Each of the 8 crystals that contain gold in the table was calculated with r2SCAN+SOC in the unnamed code, and the table gives the resulting density of states near the Fermi level, mean nearest-neighbour distance and formation energy.

```
crystal	DOS within 0.2 eV of the Fermi level (states/eV per atom)	mean nearest-neighbour distance (Å)	formation energy (eV/atom)
AuPd2Sn (P4/mmm)	0.624	2.811	-0.32
InAuTe2 (R-3m)	0.521	2.956	-0.18
InAu2SnSb (P3m1)	0.430	2.798	-0.07
AgAuPdSn2 (P3m1)	0.305	2.744	-0.10
CuAuSn2 (P-3m1)	0.303	2.680	-0.09
InAu5 (R32)	0.297	2.902	-0.09
CuAuSn (I4/mmm)	0.286	2.677	-0.07
Li2AuP (P6_3/mmc)	0.077	2.517	-0.66
```

In density of states near the Fermi level, the table spans from Li2AuP, at 0.077 states/eV per atom, up to AuPd2Sn, at 0.624 states/eV per atom. In most pairs of crystals, the one with the larger mean nearest-neighbour distance also has the higher density of states near the Fermi level. The tendency does not hold for InAu5 and InAu2SnSb. Although the mean nearest-neighbour distance of InAu5 is larger (2.902 Å compared with 2.798 Å), its density of states near the Fermi level of 0.297 states/eV per atom is lower than the 0.430 states/eV per atom of InAu2SnSb.